## Crystals of space group Cm: effective hole mass and band gap

I ran PBEsol calculations in GPAW 26.7.0 for 10 crystals of space group Cm, and the table gives the resulting effective hole mass and band gap. These values refer to structures relaxed beforehand with r2SCAN. The mean atomic mass is not a result of the calculations. It follows directly from the formula.

```
crystal       mean atomic mass (u)  hole mass (mₑ)  band gap (eV)
ZrTiSnPb3O9                  68.23            0.70            2.5
ZnCd3TeSe2S                  90.03            0.17            0.5
AlGaIn4As3P3                 72.81            0.08            0.3
B4AsP3                       26.39            0.35            1.0
Al2In4As3P3                  69.24            0.12            0.6
Al5InAs3P3                   47.28            0.28            1.4
Al2AsP                       39.96            0.29            1.3
K2Na2H4SeS3                  25.28            0.86            2.7
Al4In2As3P3                  54.60            0.23            1.2
Mg3Be2CdTe6                  80.75            0.37            1.9
```

Of the crystals listed, K2Na2H4SeS3 has the largest effective hole mass, at 0.86 mₑ, while AlGaIn4As3P3 has the smallest, at 0.08 mₑ. There is a general tendency for the effective hole mass to be larger in crystals whose band gap is larger, with some departures. One departure from the trend: Al5InAs3P3 has a larger band gap than B4AsP3 (1.4 eV versus 1.0 eV), while its effective hole mass is smaller (0.28 mₑ versus 0.35 mₑ). A mean effective hole mass of 0.23 mₑ is found for the 6 crystals that contain phosphorus, compared with 0.53 mₑ for the remainder.